## Table: electron affinity, ionisation energy and band gap for films that contain tellurium

The table below lists the electron affinity, ionisation energy and band gap of 18 films that contain tellurium, which I calculated with PW91 in GPAW. Before these calculations, the structures had been relaxed with another method, namely PBE.

| crystal | crystal structure | film | electron affinity (eV) | ionisation energy (eV) | band gap (eV) |
|---|---|---|---|---|---|
| PdPtTe2(11-20) | R3m | 4.0 Å | 4.993 | 5.231 | 0.24 |
| Sc2GeTe2Se2(100) | Imm2 | 8.5 Å | 4.128 | 4.694 | 0.57 |
| GeSn2Te2Se(010) | P2_1/m | 6.5 Å | 3.867 | 4.578 | 0.71 |
| PbTe(110) | rock salt | 18.6 Å | 4.041 | 4.829 | 0.79 |
| Ge2SnTe2S(010) | Cm | 8.4 Å | 4.001 | 4.803 | 0.80 |
| Ge2SnTe2Se(11-20) | P3m1 | 4.2 Å | 3.992 | 4.835 | 0.84 |
| SnPbTeS(11-20) | R3m | 8.8 Å | 3.671 | 4.623 | 0.95 |
| CdTe(10-10) | wurtzite | 16.1 Å | 4.266 | 5.359 | 1.09 |
| Pb3TeSe2(100) | Immm | 4.5 Å | 3.319 | 4.518 | 1.20 |
| K6Au6Ge3Te4Se8(010) | – | 10 Å, Te at the surface | 3.676 | 4.981 | 1.30 |
| ZnCd2Te3(11-20) | P3m1 | 9.2 Å | 3.924 | 5.359 | 1.44 |
| ZnCd3Te2Se2(010) | Cm | 6.6 Å | 3.940 | 5.471 | 1.53 |
| Sb4Te3S3(010) | C2/m | 4.1 Å | 3.382 | 4.962 | 1.58 |
| Zn2TeSe(11-20) | R3m | 6.3 Å | 3.793 | 5.514 | 1.72 |
| MgZnCd2Te4(010) | Cm | 6.9 Å | 3.666 | 5.408 | 1.74 |
| ZnTe(10-10) | wurtzite | 3.8 Å | 3.400 | 5.478 | 2.08 |
| MgZnTe2(11-20) | P3m1 | 6.7 Å | 3.344 | 5.648 | 2.30 |
| MgTe(10-10) | wurtzite | 16.0 Å | 3.475 | 5.867 | 2.39 |

As a rough rule, the higher the ionisation energy, the larger the band gap, with some exceptions. Compare PdPtTe2(11-20) and Pb3TeSe2(100). The ionisation energy is 5.231 eV for PdPtTe2(11-20) and 4.518 eV for Pb3TeSe2(100), the band gap 0.24 eV and 1.20 eV. Here the crystal with the higher ionisation energy has the smaller band gap, contrary to the trend.